### Crystals that contain scandium: computed Fermi velocity, mean nearest-neighbour distance and density of states near the Fermi level

Below you find the Fermi velocity, mean nearest-neighbour distance and density of states near the Fermi level for 7 crystals that contain scandium. The numbers are calculated values. We used optB88-vdW in SIESTA. Mean atomic mass comes straight from the chemical formula, not from the calculations.

```
crystal           mean Fermi velocity (×10⁵ m/s)  mean nearest-neighbour distance (Å)  mean atomic mass (u)  DOS within 0.2 eV of the Fermi level (states/eV per atom)
ScS (rock salt)                            7.108                                2.611                 38.51                                                       0.54
ScS (NiAs type)                            3.603                                2.632                 38.51                                                       0.61
ScSe (NiAs type)                           3.610                                2.761                 61.96                                                       0.67
ScAg2 (I4/mmm)                             5.071                                2.914                 86.90                                                       0.41
ScSb (rock salt)                           6.350                                2.941                 83.36                                                       0.17
ScTe (NiAs type)                           3.294                                2.962                 86.28                                                       0.80
ScBi (rock salt)                           5.841                                3.008                126.97                                                       0.18
```

Of all crystals here, ScS (rock salt) has the highest Fermi velocity: 7.108 ×10⁵ m/s. ScTe has the lowest Fermi velocity: 3.294 ×10⁵ m/s. Compare the density of states near the Fermi level with the Fermi velocity. On the whole, a higher density of states near the Fermi level comes with a lower Fermi velocity. Compare ScS (rock salt) with ScBi. The density of states near the Fermi level is 0.54 states/eV per atom for ScS (rock salt) and 0.18 states/eV per atom for ScBi. By the tendency, you would expect the opposite of what we find: the Fermi velocity of ScS (rock salt) is higher, 7.108 ×10⁵ m/s against 5.841 ×10⁵ m/s. Here is a group series: ScS (NiAs type) 3.603 ×10⁵ m/s, ScSe 3.610 ×10⁵ m/s, ScTe 3.294 ×10⁵ m/s. Only one element is swapped, each time for the next one down. The Fermi velocity shows no steady trend.